Maximum shift of a host atom, maximum gap near the Fermi level and defect formation energy in point defects in crystals that contain indium

Listed here are 11 point defects in crystals that contain indium with their maximum shift of a host atom, maximum gap near the Fermi level and defect formation energy, as calculated with r2SCAN in the unnamed code.

```
crystal        crystal structure                                                    defect  max. shift of a host atom (Å)  max. gap near the Fermi level (eV)  defect formation energy (eV)
ScInO3                  P6_3/mmc                       Sc-on-In antisite, cell of 30 atoms                            0.0                                3.12                         −4.64
AlGa2InO6                     R3                          O interstitial, cell of 41 atoms                            0.7                                2.92                          2.50
LuGaIn2O6                     R3                       In-on-Ga antisite, cell of 40 atoms                            0.2                                2.72                          0.61
Y3ScAl4In4N12               P3m1          Y-on-In antisite (site 1 of 2), cell of 24 atoms                            0.1                                1.83                         −3.93
Ga5InN6                     P3m1                 N vacancy (site 5 of 6), cell of 47 atoms                            0.1                                1.43                          3.77
Al2GaIn2P5                   R3m                         Al interstitial, cell of 31 atoms                            2.3                                1.24                          3.27
AlGa2In3N6                    Cm         Ga-on-In antisite (site 1 of 3), cell of 36 atoms                            0.2                                1.14                         −1.31
Sc2GaIn2N5                    Cm                          N interstitial, cell of 31 atoms                            0.6                                0.76                          2.89
Al3Ga2InN6                    Pm                Al vacancy (site 2 of 3), cell of 23 atoms                            0.3                                0.61                          8.83
Y2Sc2InN5                   C2/m  N vacancy (next to 2 In, 1 Sc and 3 Y), cell of 29 atoms                            0.1                                0.61                          2.93
Al5Ga2InAs2P6                 P1                 P vacancy (site 3 of 6), cell of 31 atoms                            1.0                                0.41                          4.39
```

Where one crystal has a larger maximum gap near the Fermi level than another, its defect formation energy is usually lower. The tendency does not hold for the N vacancy in Ga5InN6 and the N interstitial in Sc2GaIn2N5: with 1.43 eV the maximum gap near the Fermi level of the N vacancy in Ga5InN6 is larger than the 0.76 eV of the N interstitial in Sc2GaIn2N5, while the defect formation energy of the N vacancy in Ga5InN6, 3.77 eV, is higher than that of the N interstitial in Sc2GaIn2N5, 2.89 eV. Each defect is neutral, and its energy is given for exchange of atoms with the pure elements.